We calculate the distance to the site's neighbours, change in volume per atom and maximum atomic spin moment of 20 point defects in crystals that contain selenium with rVV10 in the unnamed code and collect the values in the table below.

| crystal | crystal structure | defect | mean distance to neighbours (Å) | change in volume (%) | max. spin moment of an atom (μB) |
|---|---|---|---|---|---|
| TaMnTe2Se2 | P-6m2 | Pb-doped, cell of 24 atoms | 3.04 | 4.75 | 2.7 |
| Sn2SeS | Pmn2_1 | 12.5% Al | 2.50 | -1.96 | 0.2 |
| Mo4Te4Se3S | P3m1 | Fe-doped, cell of 48 atoms | 2.67 | -0.33 | 1.9 |
| GeSe | Pnma | Mn-doped, cell of 32 atoms | 2.57 | -0.81 | 4.2 |
| TaSe2 | P6_3/mmc | 25% V | 2.55 | -1.96 | 0.9 |
| HgSe | P3_221 | Mn-doped, cell of 24 atoms | 2.53 | -1.80 | 4.2 |
| WMo3Te6Se2 | P3m1 | Sb-doped, cell of 48 atoms | 2.90 | 1.92 | 0.1 |
| MoSe2 | P6_3/mmc | 12.5% Ca | 2.75 | 3.63 | 0.4 |
| GaSe | P6_3/mmc | Ni-doped, cell of 32 atoms | 2.35 | -1.18 | 0.7 |
| NbWSe4 | P-6m2 | Cr-doped, cell of 24 atoms | 2.54 | -1.14 | 1.9 |
| Hf5Te3Se7 | P3m1 | V-doped, cell of 45 atoms | 2.71 | -1.07 | 1.6 |
| WSe2 | P6_3/mmc | Fe-doped, cell of 24 atoms | 2.50 | -0.15 | 2.0 |
| InSe | P6_3/mmc | Ru-doped, cell of 32 atoms | 2.48 | -1.46 | 0.5 |
| W4Te3Se5 | Pm | Fe-doped, cell of 24 atoms | 2.58 | -0.16 | 2.0 |
| SiSe2 | Ibam | Sb-doped, cell of 48 atoms | 2.68 | 1.25 | 0.2 |
| SbAsSe3 | Pnma | Si-doped, cell of 40 atoms | 2.69 | -0.64 | 0.2 |
| Pt5Se8S2 | Cm | Cr-doped, cell of 30 atoms | 2.53 | -0.25 | 2.6 |
| TiVSn2Se8 | Cm | As-doped, cell of 24 atoms | 2.65 | 2.38 | 1.1 |
| VSe2 | CdI2 type | S-doped, cell of 27 atoms | 2.36 | -0.73 | 0.8 |
| Co3Cu3Se2S4 | P3m1 | 16.7% Cl | 2.30 | 1.01 | 0.7 |

Mn-doped GeSe and Fe-doped W4Te3Se5 match closely in distance to the site's neighbours, 2.57 Å against 2.58 Å, but not in maximum atomic spin moment, 4.2 μB against 2.0 μB. The table reveals no clear link between the distance to the site's neighbours and the maximum atomic spin moment.